### Substitution energy and distance to the site's neighbours across point defects in crystals that contain silicon

We ran SevenNet-0 calculations in SevenNet on 18 point defects in crystals that contain silicon, and what you see in the table are the resulting substitution energy and distance to the site's neighbours.

```
crystal     crystal structure                                                             defect  substitution energy (eV)  mean distance to neighbours (Å)
PtIrSi2                P2_1/m                                         As-doped, cell of 32 atoms                      0.95                           2.6475
Sc2Si2O7                 C2/m                                         Pb-doped, cell of 33 atoms                      6.78                           2.4664
Si3GeO8                  Cmmm                                          F-doped, cell of 48 atoms                      0.43                           1.9887
CoSi                    P2_13                                         Al-doped, cell of 32 atoms                     -0.19                           2.5686
PdPtSi                  I-4m2  Ni-doped, +3% biaxial strain in the (001) plane, cell of 24 atoms                      0.73                           2.6790
HfTaMoSi6                  P2                                         Pb-doped, cell of 36 atoms                      4.13                           2.9052
SiGe5                    Imm2  In-doped, +1% biaxial strain in the (001) plane, cell of 30 atoms                      0.62                           2.6019
Ge2SiN4                    Pm                                         In-doped, cell of 42 atoms                      2.27                           2.0765
ZrWMo2Si4                Pmm2                                         Ta-doped, cell of 32 atoms                     -0.74                           2.6223
Zn2SiO4                 I-42d                                         Ag-doped, cell of 28 atoms                      3.47                           2.1992
WSi2                   I4/mmm                                          V-doped, cell of 27 atoms                     -0.17                           2.5989
SnGeSiC                   R3m                                          N-doped, cell of 28 atoms                     -1.40                           1.7565
CoSi2                fluorite                                         Ni-doped, cell of 24 atoms                      0.16                           2.3662
Si4Ge3C                 P-43m                                         Al-doped, cell of 32 atoms                     -0.14                           1.9828
Si3Ge                    P3m1                                          P-doped, cell of 64 atoms                     -0.29                           2.3800
Si3Ge2SnC2               P3m1                                         In-doped, cell of 32 atoms                     -0.14                           2.3998
Zn2SiSnO6                  R3                                         Ga-doped, cell of 40 atoms                     -0.12                           2.0669
PdSi                    P2_13                                         Sn-doped, cell of 32 atoms                      0.16                           3.0580
```

Among these crystals, Pb-doped Sc2Si2O7 has the highest substitution energy, 6.78 eV, while N-doped SnGeSiC has the lowest, -1.40 eV. Knowing the substitution energy of a crystal in this table doesn't really tell you much about its distance to the site's neighbours. The energies below are for neutral defects, with atoms exchanged with the pure elements.